Crystals that contain germanium: density, volume per atom, minimum optical phonon frequency and maximum zone-centre phonon frequency without LO shift

The table covers 9 crystals that contain germanium. Their density, volume per atom, minimum optical phonon frequency and maximum zone-centre phonon frequency without LO shift were not measured but calculated, using MACE-MPA-0 as implemented in MACE.

```
crystal      structure  density (g/cm³)  volume per atom (Å³)  min. optical phonon at Γ (cm⁻¹)  max. phonon at Γ, no LO shift (cm⁻¹)
Mg2GeTe2O2          Cm              4.5                21.391                            17.61                                   636
Ge4SnC            P2_1              5.7                20.310                            56.84                                   472
Co3PdSi2Ge2         Pm              7.6                13.187                           114.99                                   346
Co3Pd3Si2Ge         Pm              8.8                13.115                            67.35                                   387
Ru2GeO           P-6m2              9.4                12.791                           -75.22                                   378
HfTi2Ge3O9      P4/mmm              5.5                12.703                          -262.69                                   794
BaSr2Ge3O9      P4/mmm              6.3                11.823                           101.94                                   633
GeSn3O8            R-3              7.1                10.802                            88.45                                   637
NbGeO4            R-3m              6.0                10.632                          -210.91                                   562
```

Where the maximum zone-centre phonon frequency without LO shift was higher, the density was mostly lower. Not every pair followed it. GeSn3O8 had a higher maximum zone-centre phonon frequency without LO shift than Ge4SnC (637 cm⁻¹ against 472 cm⁻¹), but a density of 7.1 g/cm³, which was higher than the 5.7 g/cm³ of Ge4SnC. Ru2GeO came out with the highest density (9.4 g/cm³), while Mg2GeTe2O2 had the lowest (4.5 g/cm³). A negative frequency in the phonon table stood for an imaginary one, which meant that the structure was not stable in this form.